### Computed density, mean nearest-neighbour distance and c-axis lattice thermal conductivity at 300 K for crystals of space group P6_3/mmc

All entries in the table come from PET-OMat-S+D3(BJ) calculations in UPET 0.3.1 and give the density, mean nearest-neighbour distance and c-axis lattice thermal conductivity at 300 K of 11 crystals of space group P6_3/mmc.

| crystal | density (g/cm³) | mean nearest-neighbour distance (Å) | c-axis lattice thermal conductivity at 300 K (W/(m K)) |
|---|---|---|---|
| NaBeBi | 5.7 | 2.7467 | 1.3 |
| WSe2 | 9.5 | 2.5354 | 2.6 |
| MoS2 | 5.1 | 2.3973 | 2.9 |
| WS2 | 7.8 | 2.4072 | 3.1 |
| NaBeAs | 3.3 | 2.4847 | 3.2 |
| NaNbS2 | 4.3 | 2.5643 | 6.4 |
| NaBeP | 2.1 | 2.3976 | 6.5 |
| InAgO2 | 7.1 | 2.1121 | 15.3 |
| AlAgO2 | 6.3 | 1.9685 | 37.5 |
| CoAgO2 | 7.6 | 1.9591 | 40.8 |
| MoN2 | 7.3 | 1.6148 | 149.5 |

In most cases, the higher the c-axis lattice thermal conductivity at 300 K, the smaller the mean nearest-neighbour distance. NaNbS2 runs against this trend: its c-axis lattice thermal conductivity at 300 K is higher than that of MoS2 (6.4 W/(m K) against 2.9 W/(m K)), yet its mean nearest-neighbour distance is larger (2.5643 Å against 2.3973 Å). The largest mean nearest-neighbour distance in the table belongs to NaBeBi (2.7467 Å), the smallest mean nearest-neighbour distance to MoN2 (1.6148 Å).